This entry collects 13 crystals of three elements. For each one I list the bulk modulus and maximum zone-centre phonon frequency without LO shift, calculated in CP2K 2026.2 at the PBE level.

```
crystal	structure	bulk modulus (GPa)	max. phonon at Γ, no LO shift (cm⁻¹)
SiGeO4	I-4	28.77	946.49
SiSnC2	P3m1	152.34	822.28
ZrGeO4	Cmmm	194.07	751.88
SiSn2Pb	P3m1	37.74	396.52
Si3Ge4Sn	P-43m	64.52	373.43
InAlSb2	R3m	41.59	299.04
AlTlSb2	P-4m2	37.94	288.48
ZrNiGe	half-Heusler	137.67	243.22
NbPtSi	half-Heusler	177.35	237.47
ZrHfSe4	I-4m2	42.12	198.70
Ca2PbBr6	P-3m1	31.13	183.19
LaPtBi	half-Heusler	77.30	128.91
KTlI2	P-3m1	11.91	109.41
```

Of all rows, ZrGeO4 shows the highest bulk modulus, at 194.07 GPa. The lowest bulk modulus belongs to KTlI2, at 11.91 GPa. The bulk modulus does not follow the maximum zone-centre phonon frequency without LO shift in any obvious way here.